Table of electronic permittivity and band gap for crystals that contain aluminium

Listed are 12 crystals that contain aluminium and their electronic permittivity and band gap. The calculations used PBE and were carried out in Quantum ESPRESSO. Relaxation of the structures was done earlier, using PBEsol.

| crystal | structure | electronic relative permittivity | band gap (eV) |
|---|---|---|---|
| Al3BN4 | P-43m | 4.836 | 3.37 |
| AlAsO4 | I-4 | 2.424 | 4.51 |
| GaAl3N4 | P-43m | 4.858 | 3.43 |
| AlBPN | I2_12_12_1 | 10.925 | 0.64 |
| AlBN2 | P-4m2 | 4.809 | 3.08 |
| AlN | zinc blende | 4.596 | 3.31 |
| AlBO3 | R-3c | 3.181 | 5.92 |
| ScAl3O6 | P-3m1 | 3.624 | 4.21 |
| K2NaAlF6 | Fm-3m | 1.997 | 7.18 |
| Al5AsP4 | I-4 | 8.382 | 1.55 |
| GaAlN2 | P-4m2 | 5.141 | 2.87 |
| Al6P5N | P31m | 8.250 | 1.51 |

Among these crystals, AlBPN has the highest electronic permittivity (10.925) and K2NaAlF6 the lowest electronic permittivity (1.997). Where the electronic permittivity is higher, the band gap is mostly smaller. GaAl3N4 and AlBN2 go against this. Although GaAl3N4 has the higher electronic permittivity of the two (4.858 and 4.809), its band gap of 3.43 eV is larger than the 3.08 eV of AlBN2.